Below are the density, mean nearest-neighbour distance and minimum direct gap of 14 crystals that contain rubidium, obtained from HSE06 calculations in VASP 6.6.1.

| crystal | density (g/cm³) | mean nearest-neighbour distance (Å) | minimum direct gap (eV) |
|---|---|---|---|
| Cs2Rb2Br2O (I4/mmm) | 3.5 | 2.97 | 1.49 |
| CsRbS (P4/nmm) | 3.4 | 3.25 | 2.83 |
| RbLiS (P4/nmm) | 2.9 | 2.80 | 3.91 |
| Rb2Li2Br2O (I4/mmm) | 3.5 | 2.61 | 3.37 |
| RbNbO3 (P4mm) | 4.5 | 2.08 | 4.15 |
| Rb2O (antifluorite) | 4.0 | 2.94 | 3.30 |
| Rb2K2Br2O (I4/mmm) | 3.0 | 2.91 | 2.14 |
| Rb2PtCl6 (Fm-3m) | 3.7 | 2.60 | 3.46 |
| RbKS (P4/nmm) | 2.5 | 3.18 | 3.11 |
| Rb2KNb3O9 (P3m1) | 5.2 | 2.05 | 4.31 |
| CsRbPb2Br6 (P4/mmm) | 4.4 | 3.22 | 2.30 |
| RbCdF3 (cubic perovskite) | 4.8 | 2.41 | 6.78 |
| Rb3TeF (Pm-3m) | 3.9 | 3.01 | 2.97 |
| RbMg4As2P (P4/mmm) | 3.0 | 2.77 | 2.05 |

The smallest minimum direct gap, 1.49 eV, belongs to Cs2Rb2Br2O, and the largest, 6.78 eV, to RbCdF3. Crystals with a larger mean nearest-neighbour distance tend to have a smaller minimum direct gap. One departure from this trend concerns RbKS and RbMg4As2P. Although the mean nearest-neighbour distance of RbKS is larger (3.18 Å versus 2.77 Å), its minimum direct gap is larger (3.11 eV versus 2.05 eV). Comparing CsRbS with Cs2Rb2Br2O gives a further deviation, since CsRbS combines the larger mean nearest-neighbour distance (3.25 Å, against 2.97 Å for Cs2Rb2Br2O) with the larger minimum direct gap (2.83 eV, against 1.49 eV).